**Volume per atom and density of crystals that contain selenium**

I ran rev-vdW-DF2 calculations in VASP 6.6.1 for 13 crystals that contain selenium and collected their volume per atom and density in the table below.

| crystal | volume per atom (Å³) | density (g/cm³) |
|---|---|---|
| In2Se3 (P-3m1) | 26.14 | 5.9 |
| GeSn4Se8S2 (P3m1) | 24.85 | 5.5 |
| Ti4Se7S (P3m1) | 21.12 | 5.1 |
| MoSeS (Pm) | 19.19 | 6.0 |
| ZrSnSe4 (P2/m) | 25.92 | 5.6 |
| GeSn2Se3S3 (P3m1) | 23.57 | 5.0 |
| BiSb3Te3Se3 (R3m) | 30.26 | 6.6 |
| Zr2TiSe3S3 (P3m1) | 22.60 | 4.6 |
| ZrHf2Se6 (C2/m) | 24.94 | 6.8 |
| Sn4TeSe3 (Pm) | 28.61 | 6.1 |
| In2SeS (P-3m1) | 28.35 | 5.0 |
| Mo4Te3Se4S (Pm) | 22.01 | 7.0 |
| Mg4Te3Se (P4mm) | 28.91 | 4.0 |

BiSb3Te3Se3 has the largest volume per atom in the table, at 30.26 Å³, and MoSeS the smallest volume per atom, at 19.19 Å³. Density and volume per atom do not appear to be related in any obvious way here. To get density, I divide the mean atomic mass by the volume per atom. Using u and Å³, a factor of 1.6605 gives the value in g/cm³. Averaged over the 7 crystals that contain sulfur, the volume per atom is 23.10 Å³, against 27.46 Å³ for the rest.